Computed outward shift of the neighbours, maximum atomic spin moment and gap between filled and empty levels of chlorine vacancies

This table gives computed outward shift of the neighbours, maximum atomic spin moment and gap between filled and empty levels for 11 chlorine vacancies. The calculations used r2SCAN as implemented in the unnamed plane-wave code.

\begin{tabular}{lrrrrr}
\hline
crystal & crystal structure & defect & mean outward shift of neighbours (Å) & max. spin moment of an atom (μB) & gap between filled and empty levels (eV) \\
\hline
CsRbNi2Cl6 & P-6m2 & Cl vacancy (site 2 of 2), cell of 29 atoms & 0.069 & 1.60 & 0.6 \\
K2PtCl4 & P4/mmm & Cl vacancy, cell of 27 atoms & 0.005 & 0.47 & 1.4 \\
Cs2PtCl3F3 & Fmm2 & Cl vacancy (site 2 of 2), cell of 35 atoms & -0.077 & 0.41 & 1.7 \\
CaCl2O4 & – & Cl vacancy, sheet, cell of 27 atoms & -0.378 & 0.35 & 1.2 \\
KClO3 & R3m & Cl vacancy, cell of 44 atoms & -0.447 & 0.30 & 1.8 \\
K2BrClO6 & R3m & Cl vacancy, cell of 69 atoms & -0.412 & 0.30 & 1.8 \\
Cs2LiYCl6 & Fm-3m & Cl vacancy, cell of 29 atoms & 0.062 & 0.14 & 1.0 \\
LaCl3 & P6\_3/m & Cl vacancy, cell of 23 atoms & 0.051 & 0.13 & 0.5 \\
Zr4BrN4Cl3 & – & Cl vacancy (site 1 of 2), sheet, cell of 35 atoms & 0.033 & 0.08 & 0.2 \\
KCl & Immm & Cl vacancy, −1\% biaxial strain in the (110) plane, cell of 31 atoms & 0.007 & 0.02 & 0.7 \\
K2BrCl & P4/mmm & Cl vacancy, cell of 31 atoms & 0.064 & 0.01 & 0.5 \\
\hline
\end{tabular}

Among these crystals, the outward shift of the neighbours is largest for the Cl vacancy in CsRbNi2Cl6 (0.069 Å). It is smallest for the Cl vacancy in KClO3 (−0.447 Å). Crystals with a larger gap between filled and empty levels tend to have a smaller outward shift of the neighbours. The trend is not strict. An exception appears for the Cl vacancy in CsRbNi2Cl6 and the Cl vacancy in Zr4BrN4Cl3. Their gaps between filled and empty levels are 0.6 eV and 0.2 eV, so the gap between filled and empty levels of the Cl vacancy in CsRbNi2Cl6 is larger. Their outward shifts of the neighbours are 0.069 Å and 0.033 Å, so the outward shift of the neighbours of the Cl vacancy in CsRbNi2Cl6 is larger.